### Crystals that contain silicon and their calculated density and volume per atom

The following table reports calculated values of the density and volume per atom for 9 crystals that contain silicon, obtained at the r2SCAN level in GPAW. Mean atomic masses are included for reference and follow from the formulas rather than from any calculation.

| crystal | density (g/cm³) | mean atomic mass (u) | volume per atom (Å³) |
|---|---|---|---|
| SiPb3 (P-4m2) | 7.609 | 162.42 | 35.444 |
| Pt2Si (P6_3/mmc) | 15.363 | 139.41 | 15.069 |
| TiPt3Si4 (Pm) | 10.065 | 93.18 | 15.373 |
| ZrHfTa2Si4 (Pmm2) | 9.116 | 92.99 | 16.939 |
| Pd2SiGe (Pmn2_1) | 8.400 | 78.39 | 15.495 |
| Si2GeSn (Pmm2) | 4.264 | 61.88 | 24.096 |
| Tl2SiF6 (Fm-3m) | 6.051 | 61.20 | 16.796 |
| ZrTiNb2Si8 (C222) | 5.096 | 45.80 | 14.924 |
| CoCu2SiS4 (I-42m) | 4.023 | 42.79 | 17.665 |

The density spans the range from 4.023 g/cm³ for CoCu2SiS4 to 15.363 g/cm³ for Pt2Si. The data suggest that the mean atomic mass is generally higher in crystals whose density is higher. One departure from the trend concerns TiPt3Si4 and SiPb3. Although the density of TiPt3Si4 is higher, at 10.065 g/cm³ compared with 7.609 g/cm³, its mean atomic mass is lower, 93.18 u against 162.42 u. The heavier atoms of SiPb3 are more than offset by the larger space each occupies, 35.444 Å³ compared with 15.373 Å³ for TiPt3Si4, and this is why SiPb3 is the less dense of the two.